The table below lists the elastic constant C12, minimum optical phonon frequency and longitudinal speed of sound of 14 crystals of space group R3m that contain phosphorus. I calculated all values with MACE-MPA-0 in MACE.

```
crystal      C12 (GPa)  min. optical phonon at Γ (cm⁻¹)  longitudinal speed of sound (km/s)
Cr3PO7          123.96                           −94.39                                6.95
Al8As4P3N        64.24                            71.59                                6.47
AlInP2           59.86                            87.99                                6.10
YSc2Al2P5        59.12                            58.92                                6.77
Ga5P4N           58.94                            53.26                                5.62
Al3Ga5As4P4      55.39                            34.07                                5.76
Al4In3As3P4      55.03                            32.70                                5.47
In3B2As3P2       47.77                            26.56                                4.51
Ga3In2P5         47.67                            44.62                                5.30
GaIn4As2P3       42.73                            34.28                                4.44
Mg2PCl           40.54                            53.92                                4.74
LaLuBiP          37.62                            88.41                                3.75
In7Sb3P4         37.35                            20.60                                3.89
K4ZnAsP           7.55                            44.60                                3.39
```

Cr3PO7 has the highest longitudinal speed of sound here (6.95 km/s), while K4ZnAsP sits at the other end with 3.39 km/s. I see a general tendency for the elastic constant C12 to be higher when the longitudinal speed of sound is higher. It is a tendency, not a law. The tendency does not hold for YSc2Al2P5 compared with Al8As4P3N. Although the longitudinal speed of sound of YSc2Al2P5 is higher (6.77 km/s against 6.47 km/s), its elastic constant C12, 59.12 GPa, is lower than the 64.24 GPa of Al8As4P3N. A word on reading the table: negative entries are really imaginary frequencies, and any such entry means the crystal is not stable in this arrangement.